**Table of maximum zone-centre phonon frequency without LO shift and minimum direct gap for crystals that contain magnesium**

The table lists the calculated maximum zone-centre phonon frequency without LO shift and minimum direct gap of 8 crystals that contain magnesium, obtained with PBEsol in VASP.

| crystal | structure | max. phonon at Γ, no LO shift (cm⁻¹) | minimum direct gap (eV) |
|---|---|---|---|
| MgO | Pm-3n | 686.15 | 2.838 |
| Mg4ZnCdO6 | P2/m | 608.24 | 2.530 |
| BaSrMgTeO6 | F-43m | 746.86 | 2.268 |
| MgCd2S3 | Imm2 | 339.56 | 1.676 |
| MgAl2Se4 | I-42m | 411.48 | 2.076 |
| MgGeO3 | R-3c | 771.92 | 2.506 |
| Mg3TeC | Pm-3m | 518.42 | 0.725 |
| MgHgTeSe | Pmm2 | 272.03 | 0.417 |

Crystals with a larger minimum direct gap generally have a higher maximum zone-centre phonon frequency without LO shift. Although the minimum direct gap of MgO is larger than that of MgGeO3 (2.838 eV against 2.506 eV), its maximum zone-centre phonon frequency without LO shift is lower (686.15 cm⁻¹ against 771.92 cm⁻¹).